This table covers formation energy, mean nearest-neighbour distance and density for 10 crystals that contain selenium. The numbers come from calculations. They were run in CP2K with rev-vdW-DF2. The atomic mass values are not results of the calculations. They follow from the composition in the formula.

| crystal | structure | formation energy (eV/atom) | mean nearest-neighbour distance (Å) | mean atomic mass (u) | density (g/cm³) |
|---|---|---|---|---|---|
| Al4Se3S | P3m1 | −0.838 | 2.438 | 47.1 | 3.206 |
| Sc4Te3Se3 | P2/m | −1.454 | 2.724 | 80.0 | 4.886 |
| Ge4TeSe4S3 | P3m1 | −0.178 | 2.584 | 69.2 | 5.029 |
| W2Sn2SeS7 | Cm | −0.422 | 2.454 | 75.7 | 5.761 |
| LaSe | rock salt | −2.011 | 3.051 | 108.9 | 6.366 |
| W2Mo2SeS7 | Pm | −0.978 | 2.426 | 71.9 | 6.461 |
| WMo3TeSe3S4 | Pm | −0.785 | 2.472 | 80.4 | 6.622 |
| ZrHf2Te2Se4 | C2/m | −1.228 | 2.723 | 113.3 | 6.874 |
| NbW3Se2S6 | Pm | −0.818 | 2.458 | 82.9 | 7.106 |
| W4Te5Se3 | Pm | −0.136 | 2.692 | 134.2 | 9.030 |

The top value of the density belongs to W4Te5Se3: 9.030 g/cm³. The bottom value belongs to Al4Se3S: 3.206 g/cm³. A higher mean atomic mass mostly goes with a higher density. The link is not strict. Not every pair fits. Sc4Te3Se3 has the higher mean atomic mass, 80.0 u compared with 71.9 u for W2Mo2SeS7. Its density, 4.886 g/cm³, is lower than the 6.461 g/cm³ of W2Mo2SeS7. The atoms of Sc4Te3Se3 are heavier than those of W2Mo2SeS7. Still, Sc4Te3Se3 is less dense. Its volume per atom is 27.17 Å³. For W2Mo2SeS7 it is 18.48 Å³. Density is mean atomic mass divided by volume per atom. So this difference in volume explains the result. 5 of the crystals contain tungsten. Their mean density is 6.996 g/cm³. For the others it is 5.272 g/cm³.